The table below lists the mean nearest-neighbour distance and surface energy of 17 films with (11-20) faces, calculated with SevenNet-0 in SevenNet 0.13.0.

| crystal | crystal structure | film | mean nearest-neighbour distance (Å) | surface energy (J/m²) |
|---|---|---|---|---|
| Al2In3As4P(11-20) | R3m | 6.3 Å | 2.53 | 0.451 |
| MgSiN2(11-20) | R3m | 7.7 Å | 1.78 | 0.988 |
| TaNbN2(11-20) | P-6m2 | 5.9 Å | 2.11 | 2.092 |
| Mg2Cd3Te5(11-20) | R3m | 9.2 Å | 2.79 | 0.216 |
| ScInSe2(11-20) | R3m | 5.7 Å | 2.66 | 0.437 |
| HfTiN2(11-20) | P-6m2 | 7.6 Å | 2.11 | 2.271 |
| SrPbF4(11-20) | R-3m | 6.2 Å | 2.47 | 0.455 |
| Mg2Zn3Se2S3(11-20) | R3m | 7.9 Å | 2.37 | 0.417 |
| SnPb4Se3S2(11-20) | R-3m | 4.3 Å | 2.74 | 0.142 |
| Al2CuAg(11-20) | P-6m2 | 5.7 Å | 2.50 | 0.853 |
| B2SbP(11-20) | P3m1 | 6.9 Å | 2.01 | 0.637 |
| MgZnCdO3(11-20) | P3m1 | 7.9 Å | 1.99 | 1.253 |
| HfTiNbN3(11-20) | P3m1 | 9.3 Å | 2.09 | 2.038 |
| MgScGaO4(11-20) | R3m | 6.7 Å | 1.94 | 1.129 |
| LiAlS2(11-20) | R3m | 7.5 Å | 2.23 | 0.323 |
| YTlS2(11-20) | R-3m | 7.9 Å | 2.75 | 0.595 |
| AlGa2AsP2(11-20) | P3m1 | 7.9 Å | 2.36 | 0.678 |

Looking at the surface energy, SnPb4Se3S2(11-20) is at the low end of the table with 0.142 J/m² and HfTiN2(11-20) at the high end with 2.271 J/m². Crystals with a higher surface energy mostly have a smaller mean nearest-neighbour distance. HfTiN2(11-20) and MgSiN2(11-20) go against this: HfTiN2(11-20) has a surface energy of 2.271 J/m² and MgSiN2(11-20) one of 0.988 J/m², but the mean nearest-neighbour distance is 2.11 Å for HfTiN2(11-20) and 1.78 Å for MgSiN2(11-20), so that of HfTiN2(11-20) is larger. The 4 crystals that contain nitrogen have a mean surface energy of 1.847 J/m², the others one of 0.584 J/m².